## Sheets that contain selenium: band gap, energy above the bulk and density of states near the Fermi level

Entries: 6 sheets that contain selenium. For each, band gap, energy above the bulk and density of states near the Fermi level as calculated with PBE+D3(BJ) (Quantum ESPRESSO 7.5).

\begin{tabular}{lrrrr}
\hline
crystal & form & band gap (eV) & energy above the bulk (J/m²) & DOS within 0.2 eV of the Fermi level (states/eV per atom) \\
\hline
CuSe & 2 layers & 0.000 & 0.818 & 0.7 \\
MgSe3N & 2 layers & 0.000 & 0.459 & 0.2 \\
Bi3Se4 & 2 layers & 0.000 & 0.414 & 0.4 \\
GeSe2 & single layer & 0.000 & 0.393 & 0.3 \\
InAuSe2 & 3 layers & 0.000 & 0.393 & 0.2 \\
Sn2TeSeS2 & 2 layers & 0.000 & 0.388 & 0.1 \\
\hline
\end{tabular}

CuSe has the highest energy above the bulk in the table, 0.818 J/m². Sn2TeSeS2 has the lowest, 0.388 J/m². In most rows a higher density of states near the Fermi level goes with a higher energy above the bulk. Exception: GeSe2 has the higher density of states near the Fermi level (0.3 states/eV per atom vs 0.2 states/eV per atom for MgSe3N), but its energy above the bulk is lower (0.393 J/m² vs 0.459 J/m²).